For 16 crystals that contain tungsten, mean nearest-neighbour distance and density were calculated with vdW-DF3-opt1, using Quantum ESPRESSO. The table gives the results.

| crystal | structure | mean nearest-neighbour distance (Å) | density (g/cm³) |
|---|---|---|---|
| WO3 | P4/nmm | 1.84 | 6.9 |
| WO3 | P4/ncc | 1.84 | 7.2 |
| CoW | Pmma | 2.57 | 15.8 |
| WSi2 | P6_222 | 2.57 | 9.8 |
| WSi2 | Fddd | 2.59 | 9.8 |
| NiW | Pmma | 2.59 | 15.5 |
| W4Si7Ge | Imm2 | 2.60 | 10.1 |
| WSi2 | I4/mmm | 2.60 | 9.8 |
| CuW | Pmma | 2.62 | 15.1 |
| TaW2Ge6 | C222 | 2.63 | 11.8 |
| W4Si3Ge5 | Imm2 | 2.63 | 11.3 |
| W4SiGe7 | Imm2 | 2.65 | 11.9 |
| VW2 | I4/mmm | 2.66 | 15.7 |
| WGe2 | I4/mmm | 2.67 | 12.2 |
| RuW | Pmma | 2.68 | 16.1 |
| IrW | Pmma | 2.72 | 21.0 |

Mostly, the mean nearest-neighbour distance is larger in crystals whose density is higher. Against the trend, CoW has a higher density than W4Si3Ge5, 15.8 g/cm³ against 11.3 g/cm³, and a mean nearest-neighbour distance that is smaller, 2.57 Å against 2.63 Å.